## Crystals that contain niobium: computed longitudinal speed of sound, elastic constant C11 and elastic constant C13

For 20 crystals that contain niobium we compute the longitudinal speed of sound, elastic constant C11 and elastic constant C13 with PET-MAD-S 1.6 in UPET. The table gives the values.

\begin{tabular}{lrrrr}
\hline
crystal & structure & longitudinal speed of sound (km/s) & C11 (GPa) & C13 (GPa) \\
\hline
NaNbSeS & P-6m2 & 5.2 & 149.9 & 31.1 \\
NbWO4 & I-4m2 & 6.1 & 624.0 & 32.4 \\
Nb3Te4 & P6\_3/m & 3.7 & 71.0 & 43.0 \\
NbGe2 & I4/mmm & 6.2 & 245.0 & 49.8 \\
Nb2RuMo & P4/mmm & 5.4 & 349.0 & 89.1 \\
HfNbCN & P4/mmm & 6.4 & 458.7 & 91.6 \\
Nb7V & I4/mmm & 4.1 & 136.6 & 96.5 \\
HfNb2C & P6\_3/mmc & 4.8 & 243.6 & 96.7 \\
Nb2VCN2 & P3m1 & 8.4 & 512.2 & 99.1 \\
Nb2MoCN2 & P3m1 & 8.0 & 503.4 & 112.0 \\
Zr3NbB8 & P6/mmm & 8.4 & 437.3 & 119.0 \\
Nb2Mo3N5 & P-6m2 & 7.1 & 438.5 & 137.7 \\
TaNbN & P4/nmm & 5.7 & 413.3 & 152.0 \\
Nb6CN2 & P312 & 6.4 & 317.8 & 175.2 \\
NbRuMoC & P-6m2 & 6.5 & 430.1 & 183.9 \\
Ta2Nb2WC5 & R-3m & 6.1 & 428.4 & 191.5 \\
NbVN2 & P3m1 & 6.8 & 274.6 & 192.3 \\
NbWC & R3m & 5.5 & 403.4 & 193.0 \\
HfNb2V2N5 & R3m & 6.7 & 356.7 & 206.7 \\
Nb3Mo2N5 & R-3m & 6.1 & 331.4 & 225.0 \\
\hline
\end{tabular}

Close values of the longitudinal speed of sound (6.1 km/s for NbWO4, 6.2 km/s for NbGe2) do not bring close values of the elastic constant C11, which are 624.0 GPa and 245.0 GPa. Crystals with a higher longitudinal speed of sound mostly have a higher elastic constant C11 as well. NbVN2 departs from this tendency. Its longitudinal speed of sound is higher than that of NbWO4 (6.8 km/s against 6.1 km/s), but its elastic constant C11 is lower (274.6 GPa against 624.0 GPa). For the 9 crystals that contain nitrogen, the mean longitudinal speed of sound is 6.8 km/s, compared with 5.6 km/s for the rest.